Crystals with the cubic perovskite structure: band gap, density and bulk modulus

Below you'll find band gap, density and bulk modulus for 9 crystals with the cubic perovskite structure. These are calculated values (PBE, run in CP2K).

\begin{tabular}{lrrr}
\hline
crystal & band gap (eV) & density (g/cm³) & bulk modulus (GPa) \\
\hline
SrZrO3 & 3.266 & 5.139 & 152 \\
CsCdF3 & 3.221 & 5.243 & 53 \\
CaZrO3 & 3.219 & 4.209 & 155 \\
CsPbCl3 & 2.140 & 3.876 & 22 \\
LiSrH3 & 1.845 & 2.896 & 42 \\
ZrSnO3 & 1.744 & 5.842 & 157 \\
ZrGeO3 & 1.332 & 4.955 & 159 \\
SrTaO3 & 0.000 & 7.931 & 183 \\
CaTaO3 & 0.000 & 6.961 & 188 \\
\hline
\end{tabular}

Broadly, the crystals with a higher density are the ones with a higher bulk modulus, though there are exceptions. A case that breaks the pattern is CsCdF3. Its density is higher than that of CaZrO3 (5.243 g/cm³ vs. 4.209 g/cm³), and still its bulk modulus is lower, 53 GPa against 155 GPa for CaZrO3. The highest bulk modulus here belongs to CaTaO3, at 188 GPa. The lowest bulk modulus belongs to CsPbCl3, at 22 GPa.